## Formation energy and density across crystals that contain carbon

For 9 crystals that contain carbon, the table gives the formation energy and density as calculated with LDA in VASP. Unlike the other columns, the mean atomic mass comes directly from the formula rather than from the calculations.

```
crystal	structure	mean atomic mass (u)	formation energy (eV/atom)	density (g/cm³)
Al2CO	P-6m2	20.5	-1.40	3.309
Si2GeC	P3m1	35.2	0.36	3.926
MnCoC2O6	R-3	23.4	-1.45	4.317
Ti6AlSiC4	P-6m2	32.5	-0.89	4.562
LaYB8C4	I4/mmm	25.9	0.07	4.793
CoSiC	half-Heusler	33.0	0.72	5.497
TaNbC	P3m1	95.3	-0.58	11.695
Ta4WCN4	P3m1	97.6	-1.15	15.439
W6C5	C2/m	105.7	0.06	16.429
```

With 16.429 g/cm³, W6C5 tops the table in density, and Al2CO comes last with 3.309 g/cm³. The density and the mean atomic mass follow a common tendency, with a higher density generally going with a higher mean atomic mass. LaYB8C4 departs from this trend: its density is higher than that of Si2GeC (4.793 g/cm³ against 3.926 g/cm³), yet its mean atomic mass is lower (25.9 u against 35.2 u). Compared with LaYB8C4, Si2GeC has heavier atoms but also more room per atom (14.887 Å³ against 8.967 Å³). Because density is the mean atomic mass divided by the volume per atom, the larger volume makes Si2GeC the less dense of the two. The 3 crystals that contain silicon have a mean density of 4.662 g/cm³, and the others one of 9.330 g/cm³.

These calculations do not establish that every crystal listed can be synthesised. Some are known only as theoretical structures.